Using r2SCAN in VASP, we calculated the density, density of states near the Fermi level and volume per atom of 9 crystals of space group Fm-3m, which the table below summarizes.

```
crystal    density (g/cm³)  DOS within 0.2 eV of the Fermi level (states/eV per atom)  volume per atom (Å³)
Nb6AlSnC2              7.5                                                      1.431                 16.11
Au3Pb                 16.2                                                      0.265                 20.43
Ca6SiGeN2              2.8                                                      0.770                 22.09
Ca6PbBiN2              4.8                                                      0.442                 23.54
K2TeBrF6               2.8                                                      0.382                 23.61
Rb2TeBrF6              3.4                                                      0.388                 23.89
Cs2TeBrF6              4.0                                                      0.406                 24.67
Li3La                  2.5                                                      1.118                 26.54
Rb2WCl6                3.8                                                      1.292                 27.39
```

No systematic trend connects the density of states near the Fermi level with the volume per atom in the table. In the series K2TeBrF6 0.382 states/eV per atom, Rb2TeBrF6 0.388 states/eV per atom, Cs2TeBrF6 0.406 states/eV per atom, the density of states near the Fermi level rises at each step down the group.